Maximum zone-centre phonon frequency without LO shift and bulk modulus across crystals of space group Imm2

For 9 crystals of space group Imm2 we calculated the maximum zone-centre phonon frequency without LO shift and bulk modulus with SevenNet-0 in SevenNet 0.13.0, and the results are gathered in the table below.

```
crystal    max. phonon at Γ, no LO shift (cm⁻¹)  bulk modulus (GPa)
VW3Si7Ge                                  360.7                 200
ScTa2FeO8                                 792.7                 186
HfWSiGeO8                                 796.9                 230
Ga2InSb3                                  176.1                  38
ZrHf3N4                                   632.3                 266
TaW3Si7Ge                                 340.8                 193
YNbO4                                     848.7                  92
NbW3Si7Ge                                 334.3                 191
BaSrRu2O6                                 517.9                 143
```

The highest bulk modulus in the table belongs to ZrHf3N4 (266 GPa), and the lowest to Ga2InSb3 (38 GPa). We could not find any clear connection between the maximum zone-centre phonon frequency without LO shift and the bulk modulus in these crystals. No steady trend appears in the series VW3Si7Ge 200 GPa, NbW3Si7Ge 191 GPa, TaW3Si7Ge 193 GPa: as one element is exchanged for the next one down its group, the bulk modulus changes direction along the way.